**Calculated outward shift of the neighbours, maximum shift of a host atom and defect formation energy across oxygen vacancies**

We compute the outward shift of the neighbours, maximum shift of a host atom and defect formation energy of 10 oxygen vacancies with MACE-MPA-0+D3(BJ), using MACE 0.3.16, and collect the results in the table.

| crystal | crystal structure | defect | mean outward shift of neighbours (Å) | max. shift of a host atom (Å) | defect formation energy (eV) |
|---|---|---|---|---|---|
| Mg3H4O5 | P-3m1 | O vacancy (site 2 of 3), cell of 47 atoms | −1.0 | 1.0 | 4.54 |
| GaInO3 | Cm | O vacancy (site 2 of 6), cell of 29 atoms | −0.4 | 0.5 | 3.02 |
| MgZnO2 | Pmc2_1 | O vacancy (site 2 of 2), cell of 31 atoms | −0.2 | 0.3 | 5.37 |
| Li3AsO4 | Pmn2_1 | O vacancy (site 3 of 3), cell of 31 atoms | −0.2 | 0.3 | 3.58 |
| Mg2Al3GaO8 | Cm | O vacancy (site 7 of 8), cell of 27 atoms | −0.2 | 0.3 | 4.23 |
| ScAlIn2O6 | P-6m2 | O vacancy (next to 3 Al), cell of 39 atoms | 0.2 | 0.2 | 5.98 |
| K6Si2O7 | P2_1/c | O vacancy (site 4 of 4), cell of 29 atoms | −0.2 | 0.2 | 6.20 |
| Zr3HfO8 | P-4m2 | O vacancy (site 4 of 4), cell of 47 atoms | 0.1 | 0.2 | 4.76 |
| ZrHf3O8 | Amm2 | O vacancy (site 4 of 6), cell of 23 atoms | 0.1 | 0.1 | 6.01 |
| Al5HO8 | P6_3mc | O vacancy (site 3 of 4), cell of 27 atoms | −0.1 | 0.1 | 7.92 |

- A larger maximum shift of a host atom tends to go with a lower defect formation energy in this set.
- The O vacancy in Mg3H4O5 and the O vacancy in Li3AsO4 run against this tendency: the O vacancy in Mg3H4O5 has the larger maximum shift of a host atom of the two (1.0 Å against 0.3 Å), yet its defect formation energy, 4.54 eV, is higher than that of the O vacancy in Li3AsO4, 3.58 eV.
- At 7.92 eV, the defect formation energy of the O vacancy in Al5HO8 exceeds that of every other crystal here, and at 3.02 eV, the defect formation energy of the O vacancy in GaInO3 falls below all the rest.

The energies given are for neutral defects and for exchange of atoms with the pure elements.